## Maximum zone-centre phonon frequency without LO shift, formation energy and volume per atom, crystals that contain bromine

9 crystals that contain bromine with their maximum zone-centre phonon frequency without LO shift, formation energy and volume per atom, calculated with SevenNet-0 in SevenNet.

| crystal | max. phonon at Γ, no LO shift (cm⁻¹) | formation energy (eV/atom) | volume per atom (Å³) |
|---|---|---|---|
| Ag6BrClO2 (P4/mmm) | 362 | -0.23 | 18.13 |
| Li5Br4F (I4/mmm) | 329 | -1.75 | 20.19 |
| NaZnHBr2 (Pmmm) | 1665 | -0.79 | 20.37 |
| Cu5AuBr6 (P3m1) | 201 | -0.27 | 24.10 |
| CaSbBr (Fmmm) | 169 | -1.19 | 30.30 |
| RbKAl2Br8 (Cmmm) | 370 | -1.36 | 33.74 |
| SrSbBr (Fmmm) | 180 | -1.28 | 34.63 |
| RbCdBr3 (P6_3mc) | 168 | -1.35 | 35.50 |
| RbCdBr3 (P6_3/mmc) | 168 | -1.35 | 35.50 |

Where volume per atom is larger, maximum zone-centre phonon frequency without LO shift is mostly lower. An exception is NaZnHBr2: its volume per atom is larger than that of Ag6BrClO2 (20.37 Å³ against 18.13 Å³), yet its maximum zone-centre phonon frequency without LO shift is higher (1665 cm⁻¹ against 362 cm⁻¹).

The calculations leave open whether every crystal here can be made. Some are known only on paper.